Calculated change in volume per atom and distance to the site's neighbours: point defects in crystals that contain titanium

The table below collects the change in volume per atom and distance to the site's neighbours for 8 point defects in crystals that contain titanium, computed with SevenNet-l3i5+D3(BJ) in SevenNet.

```
crystal     crystal structure                      defect  change in volume (%)  mean distance to neighbours (Å)
PbTiO3                   P4mm                      25% Bi                 −1.43                            2.519
TiPI                     P3m1   S-doped, cell of 27 atoms                 −0.81                            2.413
TiO2                 P4_2/mnm  Cr-doped, cell of 24 atoms                 −0.45                            1.963
Sr2TiMnO6               Fm-3m   N-doped, cell of 40 atoms                  0.50                            1.944
ZrTi2Pb3O9                 Pm                     5.56% N                  0.60                            2.069
SrTiGeO5               P2_1/c   V-doped, cell of 32 atoms                  0.83                            1.812
SrTiO3                 I4/mcm  Bi-doped, cell of 40 atoms                  3.66                            2.160
Y2Ti2O7                 Fd-3m   S-doped, cell of 44 atoms                  5.18                            2.485
```

There is no obvious connection in this table between the distance to the site's neighbours of a crystal and its change in volume per atom. Of all the crystals here, S-doped Y2Ti2O7 gives the largest change in volume per atom, 5.18 %, and PbTiO3 with 25% Bi the smallest change in volume per atom, −1.43 %.